Calculated formation energy and lattice parameter a for 6 crystals of space group P6_3/mcm that contain germanium. Method: PBE. Code: the unnamed code. Mean atomic mass here is a formula value, not an output of the runs.

| crystal | formation energy (eV/atom) | mean atomic mass (u) | a (Å) |
|---|---|---|---|
| W5Ge3 | 0.31 | 142.1 | 7.439 |
| Mo5Ge3 | -0.01 | 87.2 | 7.449 |
| Ta5Ge3 | -0.27 | 140.3 | 7.650 |
| Hf5Ge3 | -0.67 | 138.8 | 7.996 |
| Y5Si3Ge | -0.69 | 66.8 | 8.760 |
| Ti5Ge3 | -0.70 | 57.2 | 7.582 |

Formation energy and lattice parameter a tend to move in opposite directions here. There are exceptions. Hf5Ge3 is an exception with respect to Ti5Ge3. Its formation energy is higher (-0.67 eV/atom against -0.70 eV/atom), but its lattice parameter a is larger (7.996 Å against 7.582 Å). Lattice parameter a runs from 7.439 Å for W5Ge3 up to 8.760 Å for Y5Si3Ge.